The table lists the distance to the site's neighbours and change in volume per atom of 6 tantalum-doped crystals that contain tellurium. All values were calculated with PBEsol in the unnamed plane-wave code.

| crystal | crystal structure | defect | mean distance to neighbours (Å) | change in volume (%) |
|---|---|---|---|---|
| ZrTe | WC type | Ta-doped, cell of 36 atoms | 2.8479 | -0.66 |
| Hf2SiGeTe2 | P-4m2 | Ta-doped, cell of 24 atoms | 2.7911 | 1.88 |
| ZnTe | wurtzite | Ta-doped, cell of 36 atoms | 2.7026 | 1.41 |
| CdTe | zinc blende | Ta-doped, cell of 32 atoms | 2.7020 | 0.35 |
| Na2Cu2TeO6 | C2/m | Ta-doped, cell of 44 atoms | 2.0045 | -0.13 |
| SrZrTeO6 | P312 | Ta-doped, cell of 54 atoms | 2.0005 | 0.01 |

There is no obvious link between the distance to the site's neighbours and the change in volume per atom here. The range of change in volume per atom runs from -0.66 % for Ta-doped ZrTe up to 1.88 % for Ta-doped Hf2SiGeTe2. The distance to the site's neighbours of Ta-doped ZnTe (2.7026 Å) is close to that of Ta-doped CdTe (2.7020 Å). Their change in volume per atom, however, differs clearly, at 1.41 % against 0.35 %.